Mean nearest-neighbour distance, transverse speed of sound and elastic constant C44 of crystals that contain selenium, computed values

The mean nearest-neighbour distance, transverse speed of sound and elastic constant C44 of the 11 crystals that contain selenium in the following table are calculated values, obtained with Stillinger-Weber as implemented in LAMMPS 22 Jul 2025.

\begin{tabular}{lrrrr}
\hline
crystal & structure & mean nearest-neighbour distance (Å) & transverse speed of sound (km/s) & C44 (GPa) \\
\hline
Hg4TeSeS2 & P3m1 & 2.582 & 1.495 & 17.5 \\
Cd3HgTe2Se2 & P3m1 & 2.670 & 1.860 & 20.3 \\
Cd3Hg3Se5S & P3m1 & 2.601 & 1.928 & 23.0 \\
Cd6Te3Se2S & P3m1 & 2.645 & 2.086 & 23.4 \\
Zn5Cd2Se7 & R3m & 2.471 & 2.331 & 24.1 \\
ZnCdSe2 & R3m & 2.494 & 2.325 & 24.5 \\
ZnSe & R3m & 2.455 & 2.268 & 25.1 \\
Zn3HgSe4 & P-4m2 & 2.482 & 1.996 & 26.4 \\
ZnCd3TeSe3 & P3m1 & 2.583 & 2.246 & 27.1 \\
Zn5CdSeS5 & P3m1 & 2.364 & 2.671 & 27.9 \\
Cd4TeSe2S & P-42m & 2.605 & 2.291 & 33.7 \\
\hline
\end{tabular}

The transverse speed of sound is highest for Zn5CdSeS5, at 2.671 km/s, and lowest for Hg4TeSeS2, at 1.495 km/s. There is a general tendency for the elastic constant C44 to be higher in crystals whose transverse speed of sound is higher. The tendency does not hold for every pair. Zn5Cd2Se7 has the higher transverse speed of sound (2.331 km/s against 2.246 km/s for ZnCd3TeSe3), yet its elastic constant C44 of 24.1 GPa is lower than that of ZnCd3TeSe3, at 27.1 GPa. Among the 4 crystals that contain mercury, the transverse speed of sound averages 1.820 km/s, whereas the others give a mean of 2.317 km/s. ZnCdSe2 and Cd4TeSe2S nearly match in transverse speed of sound, at 2.325 km/s and 2.291 km/s, but not in elastic constant C44, where they give 24.5 GPa and 33.7 GPa.